Computed ionisation energy, electron affinity and band gap of films with (11-20) faces

Each row is one of 6 films with (11-20) faces. The columns hold ionisation energy, electron affinity and band gap. The values come from PBEsol calculations run in GPAW.

\begin{tabular}{lrrrrr}
\hline
crystal & crystal structure & film & ionisation energy (eV) & electron affinity (eV) & band gap (eV) \\
\hline
BeCdSeS(11-20) & R3m & 7.7 Å & 6.058 & 3.81 & 2.25 \\
Li2S(11-20) & P6\_3/mmc & 7.8 Å & 5.036 & 1.77 & 3.27 \\
Si2Ge3Sn(11-20) & P3m1 & 4.0 Å, H-capped & 4.953 & 2.99 & 1.96 \\
GeSn(11-20) & P3m1 & 4.3 Å, H-capped & 4.937 & 3.43 & 1.51 \\
GaAlSb2(11-20) & R3m & 13.0 Å & 4.689 & 4.15 & 0.54 \\
AlBSbN(11-20) & R3m & 6.8 Å & 4.391 & 4.06 & 0.33 \\
\hline
\end{tabular}

Crystals with a higher ionisation energy mostly have a larger band gap as well. Compare BeCdSeS(11-20) with Li2S(11-20). The ionisation energy of BeCdSeS(11-20), 6.058 eV, is higher than the 5.036 eV of Li2S(11-20). The band gap of BeCdSeS(11-20), 2.25 eV, is smaller than the 3.27 eV of Li2S(11-20). This goes against the tendency. The band gap ranges from 0.33 eV for AlBSbN(11-20) to 3.27 eV for Li2S(11-20).